## Results for crystals that contain tin, density and volume per atom

For 13 crystals that contain tin I computed the density and volume per atom with PET-OMAD-S in UPET, and the results are collected in the table below. The mean atomic mass in the table is not a calculated result but follows directly from the formula.

```json
[
  {"crystal": "Cs4SnS4", "structure": "P-43m", "mean atomic mass (u)": 87, "density (g/cm³)": 3.91, "volume per atom (Å³)": 36.76},
  {"crystal": "MgSn2PbTe4", "structure": "Cmmm", "mean atomic mass (u)": 122, "density (g/cm³)": 6.72, "volume per atom (Å³)": 30.24},
  {"crystal": "SnSb", "structure": "NiAs type", "mean atomic mass (u)": 120, "density (g/cm³)": 7.01, "volume per atom (Å³)": 28.47},
  {"crystal": "GeSnTe2", "structure": "R-3m", "mean atomic mass (u)": 112, "density (g/cm³)": 6.57, "volume per atom (Å³)": 28.22},
  {"crystal": "SnPb3Se4", "structure": "P4/mmm", "mean atomic mass (u)": 132, "density (g/cm³)": 7.85, "volume per atom (Å³)": 27.94},
  {"crystal": "CaSnPb2", "structure": "P4/mmm", "mean atomic mass (u)": 143, "density (g/cm³)": 8.55, "volume per atom (Å³)": 27.82},
  {"crystal": "Ge4SnTe5", "structure": "Cm", "mean atomic mass (u)": 105, "density (g/cm³)": 6.43, "volume per atom (Å³)": 27.02},
  {"crystal": "Si4GeSn3", "structure": "Pm", "mean atomic mass (u)": 68, "density (g/cm³)": 4.43, "volume per atom (Å³)": 25.34},
  {"crystal": "GaSn", "structure": "Aem2", "mean atomic mass (u)": 94, "density (g/cm³)": 6.23, "volume per atom (Å³)": 25.11},
  {"crystal": "IrSn4", "structure": "Ccce", "mean atomic mass (u)": 133, "density (g/cm³)": 9.76, "volume per atom (Å³)": 22.70},
  {"crystal": "SnO2", "structure": "P6_422", "mean atomic mass (u)": 50, "density (g/cm³)": 3.71, "volume per atom (Å³)": 22.51},
  {"crystal": "CuAg3Sn2", "structure": "Immm", "mean atomic mass (u)": 104, "density (g/cm³)": 9.20, "volume per atom (Å³)": 18.80},
  {"crystal": "WSn3O8", "structure": "Pmmm", "mean atomic mass (u)": 56, "density (g/cm³)": 7.63, "volume per atom (Å³)": 12.12}
]
```

As a rough rule in this table, the density is higher for crystals whose mean atomic mass is higher, although not every pair follows it. This does not hold for MgSn2PbTe4 and CuAg3Sn2: the mean atomic mass of MgSn2PbTe4 is higher (122 u compared with 104 u), but its density is lower, 6.72 g/cm³ against 9.20 g/cm³.

The lower density of MgSn2PbTe4 is explained entirely by how much room its atoms take up. Its volume per atom is 30.24 Å³, against 18.80 Å³ for CuAg3Sn2, and since density is mean atomic mass divided by that volume, this outweighs the heavier atoms of MgSn2PbTe4. IrSn4 has the highest density in the table at 9.76 g/cm³, while SnO2 has the lowest at 3.71 g/cm³. Despite a very similar mean atomic mass, 105 u and 104 u, the density of Ge4SnTe5 (6.43 g/cm³) is clearly different from that of CuAg3Sn2 (9.20 g/cm³).